**Crystals of space group Cm compared by longitudinal speed of sound, volume per atom and density**

The table below lists the longitudinal speed of sound, volume per atom and density of 17 crystals of space group Cm, all calculated with EAM in LAMMPS 22 Jul 2025.

| crystal | longitudinal speed of sound (km/s) | volume per atom (Å³) | density (g/cm³) |
|---|---|---|---|
| TaAgW3 | 4.63 | 16.9 | 16.47 |
| Ta2W2Mo | 4.88 | 16.6 | 16.54 |
| TaWMo3 | 5.58 | 16.1 | 13.47 |
| TaAgPt3 | 3.39 | 15.9 | 18.27 |
| NiPt3W | 3.96 | 14.6 | 18.81 |
| Ti2TaCo3 | 4.80 | 14.1 | 8.89 |
| CoPd2Pt | 4.90 | 13.8 | 14.01 |
| FeCo2Pd3 | 4.79 | 13.2 | 10.35 |
| Co2CuAg | 4.58 | 13.1 | 9.17 |
| Cu4AgPt | 3.38 | 13.0 | 11.83 |
| NiCu3Pt2 | 4.03 | 12.1 | 14.64 |
| Co5NiPd | 5.14 | 11.8 | 9.27 |
| CoNiCu | 5.15 | 11.3 | 8.85 |
| Co4NiCu | 5.44 | 11.2 | 8.83 |
| Co2Ni3Cu | 5.38 | 11.2 | 8.85 |
| CoNi4Cu | 5.34 | 11.2 | 8.85 |
| Ni5Cu | 5.30 | 11.2 | 8.85 |

Of the crystals listed, TaWMo3 has the highest longitudinal speed of sound (5.58 km/s) and Cu4AgPt the lowest (3.38 km/s). The density and the longitudinal speed of sound tend to move in opposite directions: a higher density mostly goes with a lower longitudinal speed of sound. Compare Ta2W2Mo with Cu4AgPt. The density is 16.54 g/cm³ for Ta2W2Mo and 11.83 g/cm³ for Cu4AgPt, so Ta2W2Mo has the higher density, but its longitudinal speed of sound is higher: 4.88 km/s against 3.38 km/s. The 5 crystals that contain platinum have a mean longitudinal speed of sound of 3.93 km/s, the others a mean of 5.08 km/s.